For this table we calculated the volume per atom, Debye temperature, shear modulus and Poisson's ratio of 14 crystals that contain molybdenum, using MACE-MPA-0 as implemented in MACE 0.3.16.

| crystal | volume per atom (Å³) | elastic Debye temperature (K) | shear modulus (GPa) | Poisson's ratio |
|---|---|---|---|---|
| W3Mo5N8 (P-6m2) | 9.9 | 661.8 | 219.2 | 0.290 |
| WMo3N4 (Fdd2) | 9.9 | 681.6 | 215.0 | 0.282 |
| FeNi2Mo (Pmmm) | 12.3 | 443.5 | 86.0 | 0.307 |
| TiAl2Mo3C2 (P3m1) | 13.3 | 553.7 | 101.1 | 0.274 |
| ZrVMoSi6 (P2) | 14.2 | 655.9 | 122.7 | 0.224 |
| PtIrWMo (Pmm2) | 15.1 | 387.3 | 152.1 | 0.298 |
| Pt2WMo (Pmm2) | 15.3 | 366.6 | 135.9 | 0.309 |
| W3Mo4 (C2/m) | 15.8 | 406.1 | 130.8 | 0.327 |
| TiMo (Cmmm) | 16.0 | 356.4 | 53.5 | 0.365 |
| ReW6Mo (Pmmm) | 16.1 | 299.0 | 90.5 | 0.366 |
| TaMoAs4 (P2/m) | 17.7 | 391.7 | 85.8 | 0.259 |
| ZrMo2 (cubic Laves) | 18.3 | 341.3 | 62.0 | 0.335 |
| MoSn3S8 (R-3m) | 23.3 | 263.5 | 21.9 | 0.235 |
| MoSnSe4 (Imma) | 26.0 | 168.8 | 12.8 | 0.288 |

Crystals with a higher Debye temperature tend to have a smaller volume per atom, though not in every case. One exception is ZrVMoSi6. Its Debye temperature is higher than that of FeNi2Mo (655.9 K against 443.5 K), yet its volume per atom is larger (14.2 Å³ against 12.3 Å³). Of the crystals in the table, 6 contain tungsten. Their mean volume per atom is 13.7 Å³, while the rest average 17.6 Å³.